Computed mean nearest-neighbour distance, band gap, density and formation energy in crystals of space group P6_3/mmc

All mean nearest-neighbour distance, band gap, density and formation energy values in the following table come from HSE06 calculations in VASP. The table covers 8 crystals of space group P6_3/mmc.

| crystal | mean nearest-neighbour distance (Å) | band gap (eV) | density (g/cm³) | formation energy (eV/atom) |
|---|---|---|---|---|
| SrO | 2.4671 | 4.00 | 4.228 | -2.735 |
| NaBeSb | 2.7085 | 1.46 | 3.680 | -0.261 |
| KTaO2 | 2.2651 | 1.95 | 8.353 | -2.150 |
| YAgO2 | 2.1142 | 3.87 | 5.760 | -2.435 |
| LaAgO2 | 2.1422 | 4.24 | 5.970 | -2.326 |
| AlAgO2 | 1.9661 | 2.91 | 6.276 | -2.066 |
| YCuO2 | 1.9383 | 4.01 | 4.997 | -2.587 |
| NaTaO2 | 2.1874 | 2.33 | 9.040 | -2.325 |

As a rule, where the formation energy is higher, the band gap is smaller. Compare LaAgO2 with SrO: with formation energy values of -2.326 eV/atom and -2.735 eV/atom, the formation energy of LaAgO2 is higher. Its band gap, however, is larger, at 4.24 eV against 4.00 eV. With formation energy values of -2.326 eV/atom and -2.325 eV/atom, LaAgO2 and NaTaO2 are hard to tell apart by formation energy. Their band gap separates them clearly, 4.24 eV against 2.33 eV. The highest formation energy in the table belongs to NaBeSb (-0.261 eV/atom), the lowest to SrO (-2.735 eV/atom).